Films with (11-20) faces: minimum direct gap and ionisation energy

Each row of the table is one of 12 films with (11-20) faces, and the columns give the minimum direct gap and ionisation energy. These numbers were not measured but calculated, with PBE+D3(BJ) in SIESTA.

| crystal | crystal structure | film | minimum direct gap (eV) | ionisation energy (eV) |
|---|---|---|---|---|
| Ba2SO(11-20) | R-3m | 8.3 Å | 2.6 | 3.084 |
| GaInSb2(11-20) | P3m1 | 8.9 Å | 1.1 | 4.609 |
| ZnCdO2(11-20) | R3m | 8.4 Å | 0.9 | 5.499 |
| LuCuIN(11-20) | P3m1 | 5.6 Å | 1.1 | 3.505 |
| AlGaSbAs(11-20) | P3m1 | 6.3 Å | 1.0 | 4.934 |
| HgCdTe2(11-20) | R3m | 9.2 Å | 1.2 | 5.043 |
| In2AsP(11-20) | R3m | 6.4 Å | 0.9 | 4.884 |
| ZnCdTe2(11-20) | R3m | 6.8 Å | 1.8 | 5.122 |
| MgCdSeS(11-20) | P3m1 | 4.2 Å | 2.9 | 6.256 |
| CdSe(11-20) | wurtzite | 6.4 Å | 1.9 | 5.885 |
| ZnSe(11-20) | wurtzite | 11.9 Å | 2.1 | 5.776 |
| CsRbH2(11-20) | R-3m | 6.6 Å | 2.0 | 2.582 |

On average, the minimum direct gap is 2.3 eV for the 3 crystals that contain selenium and 1.4 eV for all the others. The ionisation energy and the minimum direct gap show no clear connection in these results.